Calculated maximum atomic spin moment, work function and density of states near the Fermi level for films with (001) faces that contain iron

Calculations with PBE in VASP give the maximum atomic spin moment, work function and density of states near the Fermi level of the 10 films with (001) faces that contain iron shown in the table. These calculations start from structures relaxed with PBEsol.

```
crystal          crystal structure                     film  max. spin moment of an atom (μB)  work function (eV)  DOS within 0.2 eV of the Fermi level (states/eV per atom)
FeCo3(001)                       –  14 Å, Fe at the surface                             2.683               4.724                                                       1.16
Fe(001)                        bcc                   10.1 Å                             2.891               3.931                                                       1.18
CrFe2MoSi4(001)                  –   9 Å, Cr at the surface                             2.876               4.101                                                       0.72
Fe7Mo2(001)                      –  13 Å, Mo at the surface                             2.413               4.660                                                       1.01
TaFe2MoSi4(001)                  –   9 Å, Ta at the surface                             1.007               3.531                                                       0.68
FeMoSi2(001)                     –   9 Å, Mo at the surface                             1.472               3.840                                                       0.90
Fe2MoB4(001)                     –  12 Å, Fe at the surface                             1.663               4.561                                                       0.49
FeOsMoB4(001)                    –  12 Å, Os at the surface                             0.612               5.186                                                       0.47
FeB(001)                      Pnma                    4.0 Å                             2.333               4.766                                                       0.39
FeCo2(001)                  I4/mmm                   21.3 Å                             2.481               4.563                                                       1.01
```

Of all entries, Fe(001) has the largest maximum atomic spin moment (2.891 μB) and FeOsMoB4(001) the smallest (0.612 μB). As a rule, though not without exception, a crystal with a higher density of states near the Fermi level also has a larger maximum atomic spin moment. The trend does not hold for every pair. TaFe2MoSi4(001) has the higher density of states near the Fermi level (0.68 states/eV per atom against 0.39 states/eV per atom), yet its maximum atomic spin moment is smaller than that of FeB(001) (1.007 μB against 2.333 μB). Split the table into the 6 crystals that contain molybdenum and the rest. The mean maximum atomic spin moment is 1.674 μB for the first group and 2.597 μB for the second.